Computed ionisation energy, electron affinity and minimum direct gap of selected films with (110) faces

In the table, calculated values of the ionisation energy, electron affinity and minimum direct gap are given for 9 films with (110) faces. The calculations were performed with VASP at the PBE+rVV10L level. The calculations were based on structures relaxed in advance with PBE.

| crystal | crystal structure | film | ionisation energy (eV) | electron affinity (eV) | minimum direct gap (eV) |
|---|---|---|---|---|---|
| TiSnS4(110) | Imma | 7.6 Å | 6.21 | 5.591 | 0.6 |
| KNaCl2(110) | – | 8 Å, K at the surface | 5.60 | 1.328 | 4.3 |
| NaLaO2(110) | I4_1/amd | 8.5 Å | 3.43 | 1.820 | 1.6 |
| GaSb(110) | zinc blende | 4.4 Å | 4.83 | 3.943 | 1.2 |
| BAs(110) | zinc blende | 20.4 Å | 5.10 | 4.819 | 1.5 |
| CsI(110) | CsCl type | 13.2 Å | 4.97 | 1.712 | 3.3 |
| NaAgCl2(110) | – | 8 Å, Ag at the surface | 6.62 | 4.420 | 2.4 |
| NaCl(110) | rock salt | 6.0 Å | 6.09 | 2.158 | 3.9 |
| NaLiCl2(110) | – | 8 Å, Li at the surface | 6.88 | 2.428 | 4.5 |

Where the minimum direct gap is larger, the electron affinity is mostly smaller. A departure from this tendency is seen for NaLiCl2(110) and CsI(110). Although the minimum direct gap of NaLiCl2(110) (4.5 eV) is larger than that of CsI(110) (3.3 eV), its electron affinity is larger, at 2.428 eV against 1.712 eV. Averaged over the 4 crystals that contain chlorine, the minimum direct gap is 3.8 eV. For the remaining crystals, the average is 1.6 eV.